# Crystals that contain selenium: calculated minimum direct gap and mean nearest-neighbour distance

We calculated the minimum direct gap and mean nearest-neighbour distance of 10 crystals that contain selenium using optB88-vdW as implemented in VASP, and the results are collected in the following table.

```
crystal,minimum direct gap (eV),mean nearest-neighbour distance (Å)
In4SeC2S (I-4),0.299,2.3222
SnPb5TeSe5 (P3m1),0.343,3.0964
ZrSe2 (P4_2/nmc),0.565,2.6956
MoSeS (P3m1),0.720,2.4766
CdPb2SeS2 (P-3m1),0.812,2.9095
Mo2SeS3 (P3m1),1.197,2.4430
AlSiSe (R-3m),1.461,2.4252
Se2C (rutile),2.058,1.7089
Se2C (Pa-3),2.363,1.7108
ZrSeO (P2_13),2.545,2.3115
```

The minimum direct gap ranges from 0.299 eV for In4SeC2S to 2.545 eV for ZrSeO. A smaller mean nearest-neighbour distance is mostly found in crystals whose minimum direct gap is larger. This trend does not hold for every pair, however. Of CdPb2SeS2 and In4SeC2S, CdPb2SeS2 has the larger minimum direct gap (0.812 eV against 0.299 eV), yet its mean nearest-neighbour distance (2.9095 Å) is larger than that of In4SeC2S (2.3222 Å). An additional exception appears for ZrSeO and Se2C (rutile), where the larger minimum direct gap belongs to ZrSeO (2.545 eV, as opposed to 2.058 eV) even though the mean nearest-neighbour distance of ZrSeO is larger (2.3115 Å compared with 1.7089 Å). A mean minimum direct gap of 0.757 eV is found for the 4 crystals that contain sulfur, against 1.556 eV for the remaining crystals.